### Table of bulk modulus and Young's modulus for crystals that contain lanthanum

For 14 crystals that contain lanthanum, the table reports the bulk modulus and Young's modulus as calculated with SevenNet-l3i5 in SevenNet 0.13.0. The mean atomic mass listed here derives from the formula and needs no calculation.

| crystal | mean atomic mass (u) | bulk modulus (GPa) | Young's modulus (GPa) |
|---|---|---|---|
| La2ScGaO6 (Fm-3m) | 48.8 | 164.3 | 164.6 |
| LaAl2BiO6 (Fm-3m) | 49.8 | 191.4 | 270.6 |
| LaGd2YO6 (P3m1) | 63.8 | 127.5 | 93.7 |
| La2YH6F3 (R-3m) | 35.8 | 90.8 | 63.9 |
| La3TiAl2O9 (P4/mmm) | 44.2 | 194.1 | 235.7 |
| La2TiSnO6 (R-3) | 54.0 | 90.6 | 89.8 |
| La2O3 (P-4m2) | 65.2 | 98.9 | 98.6 |
| LaAlO3 (cubic perovskite) | 42.8 | 196.4 | 285.1 |
| La2MnSiO6 (P-1) | 45.7 | 158.2 | 122.0 |
| LaLuY2O6 (Pm) | 58.8 | 128.3 | 108.0 |
| LaMoSb3 (Pbcm) | 120.0 | 68.1 | 72.9 |
| LaYNb2O8 (C2) | 45.1 | 110.5 | 107.2 |
| KLaHf2Se6 (P4/mmm) | 100.9 | 64.5 | 60.4 |
| La2ScAlO6 (Cm) | 44.6 | 112.7 | 120.8 |

Crystals with a higher bulk modulus tend to have a higher Young's modulus as well, though not in every case. One exception involves LaGd2YO6 and LaYNb2O8. The bulk modulus of LaGd2YO6 (127.5 GPa) exceeds that of LaYNb2O8 (110.5 GPa), while its Young's modulus (93.7 GPa) is lower than that of LaYNb2O8 (107.2 GPa). At 285.1 GPa, the Young's modulus of LaAlO3 is the highest in the table. The lowest Young's modulus belongs to KLaHf2Se6, with 60.4 GPa.